Listed here are 11 point defects in crystals that contain lead with their distance to the site's neighbours and maximum gap near the Fermi level, calculated with PBEsol in VASP 6.6.1.

\begin{tabular}{lrrrr}
\hline
crystal & crystal structure & defect & mean distance to neighbours (Å) & max. gap near the Fermi level (eV) \\
\hline
CdPb3Se4 & R-3m & Bi-doped, cell of 32 atoms & 2.9719 & 0.2 \\
PbPTe3 & – & S-doped, sheet, cell of 30 atoms & 2.6398 & 0.6 \\
CdPbS2 & Pmn2\_1 & 25\% Bi & 2.8615 & 0.7 \\
Sc2SnPbO6 & R3 & Ti-doped, cell of 30 atoms & 2.0005 & 0.9 \\
SiPbC2 & P-4m2 & Sb-doped, cell of 32 atoms & 2.1475 & 1.0 \\
PbSO3 & P2\_1/m & Ga-doped, cell of 30 atoms & 2.7136 & 1.6 \\
ZrTiPb2O6 & I4mm & Sc-doped, cell of 40 atoms & 2.1139 & 2.2 \\
PbTiO3 & P4mm & 25\% Al & 2.3534 & 2.2 \\
ZrTi2Pb3O9 & Pmm2 & Sb-doped, cell of 30 atoms & 2.5458 & 2.2 \\
Ba2ZrPbO6 & Fm-3m & Rb-doped, cell of 40 atoms & 3.0743 & 2.3 \\
CaPbF4 & P2\_1/m & 6.25\% O & 2.3340 & 3.9 \\
\hline
\end{tabular}

No clear relation between the distance to the site's neighbours and the maximum gap near the Fermi level is apparent in these data. The largest distance to the site's neighbours in the table is that of Rb-doped Ba2ZrPbO6, 3.0743 Å. The smallest is that of Ti-doped Sc2SnPbO6, 2.0005 Å.